# Formation energy and mean nearest-neighbour distance of crystals that contain tungsten

For 20 crystals that contain tungsten, the formation energy and mean nearest-neighbour distance were calculated with PBEsol using GPAW 26.7.0, and the results are collected below.

| crystal | formation energy (eV/atom) | mean nearest-neighbour distance (Å) |
|---|---|---|
| Cu8W (I4/mmm) | 0.197 | 2.468 |
| WAs2 (I4/mmm) | 0.180 | 2.651 |
| RuW3Mo2 (Amm2) | 0.114 | 2.663 |
| RuW (Amm2) | 0.072 | 2.658 |
| CoW4P (P4/mcc) | -0.179 | 2.478 |
| HfW4C5 (P-6m2) | -0.199 | 2.190 |
| NiWSi2 (P4/mmm) | -0.204 | 2.546 |
| W2MoSi4Ge2 (Fmm2) | -0.343 | 2.601 |
| Ta2W3MoB2P2 (Pm) | -0.414 | 2.271 |
| VW3Si8 (C2/m) | -0.466 | 2.576 |
| VW3CN3 (P3m1) | -0.500 | 2.145 |
| ZrNbWC3 (P3m1) | -0.523 | 2.217 |
| Ti2W3CN4 (P3m1) | -0.930 | 2.136 |
| Zr7WN8 (P-3m1) | -1.407 | 2.262 |
| WSnO4 (P2_13) | -1.888 | 1.844 |
| WO2 (rutile) | -1.957 | 1.966 |
| NbRuW2O8 (Cmmm) | -2.018 | 1.970 |
| WMoO6 (Cmcm) | -2.062 | 1.803 |
| W3MoO12 (P4mm) | -2.130 | 1.813 |
| HfWO4 (Pc) | -2.580 | 2.038 |

- Cu8W has the highest formation energy in the table, at 0.197 eV/atom, and HfWO4 the lowest, at -2.580 eV/atom.
- A larger mean nearest-neighbour distance tends to come with a higher formation energy in this table.
- W2MoSi4Ge2 does not fit this tendency. Its mean nearest-neighbour distance is larger than that of Cu8W (2.601 Å against 2.468 Å), yet its formation energy is lower (-0.343 eV/atom against 0.197 eV/atom).
- Averaged over the 6 crystals that contain oxygen, the formation energy is -2.106 eV/atom. For the rest it is -0.329 eV/atom.